### Table of elastic constant C11 and density for crystals of space group P4/mmm that contain tungsten

This section reports the elastic constant C11 and density of 9 crystals of space group P4/mmm that contain tungsten. The values were calculated with VASP, using PBEsol.

```
crystal    C11 (GPa)  density (g/cm³)
Ti2Al5W       184.18              5.6
Al6CuW        159.98              5.7
Ti2CuW        241.12              9.6
Ti2NiW        256.32              9.8
TaWSi2Ge2     324.16             10.7
NbWMo2        419.44             12.2
Ta3Ru2W       376.08             16.2
TaW2Mo        449.42             16.7
NiPt2W        364.48             18.7
```

A broad positive relation between elastic constant C11 and density is observed: a higher elastic constant C11 mostly goes with a higher density. Compare NbWMo2 and NiPt2W: the elastic constant C11 is higher for NbWMo2 (419.44 GPa against 364.48 GPa), whereas the density of NbWMo2 is lower (12.2 g/cm³ against 18.7 g/cm³). This does not follow the tendency. Of the crystals listed, TaW2Mo has the highest elastic constant C11, 449.42 GPa, and Al6CuW has the lowest elastic constant C11, 159.98 GPa. Separating the 3 crystals that contain titanium from the others gives mean elastic constants C11 of 227.21 GPa and 348.93 GPa, respectively.